**Silicon-doped crystals compared by substitution energy and density of states near the Fermi level**

The values in the following table, the substitution energy and density of states near the Fermi level of 10 silicon-doped crystals, were obtained from PBEsol calculations in VASP.

| crystal | crystal structure | defect | substitution energy (eV) | DOS within 0.4 eV of the Fermi level (states/eV per atom) |
|---|---|---|---|---|
| WB4 | Immm | Si-doped, +1.5% biaxial strain in the (001) plane, cell of 40 atoms | 0.992 | 0.12 |
| In2BP2N | P3m1 | Si-doped, cell of 24 atoms | −0.480 | 0.17 |
| CaGaGe | P6_3/mmc | Si-doped, cell of 36 atoms | 0.252 | 0.21 |
| Al4CuPt | R-3m | Si-doped, cell of 24 atoms | 0.238 | 0.33 |
| Al3Cu | C2/m | Si-doped, cell of 36 atoms | 0.337 | 0.34 |
| Nb2AlC | P6_3/mmc | Si-doped, cell of 32 atoms | −0.102 | 0.36 |
| ZrAl2 | P6_3/mmc | Si-doped, cell of 36 atoms | −0.009 | 0.37 |
| Al3InAs4 | I4/mmm | Si-doped, cell of 32 atoms | 0.587 | 0.39 |
| Nb5C2N3 | P-6m2 | Si-doped, cell of 40 atoms | 3.070 | 0.46 |
| Th2Ga | I4/mcm | Si-doped, cell of 24 atoms | −0.490 | 1.01 |

At 1.01 states/eV per atom, the density of states near the Fermi level of Si-doped Th2Ga is the highest in the table. At the other end stands Si-doped WB4, whose density of states near the Fermi level of 0.12 states/eV per atom is the lowest. For these crystals, there is no evident connection between the substitution energy and the density of states near the Fermi level.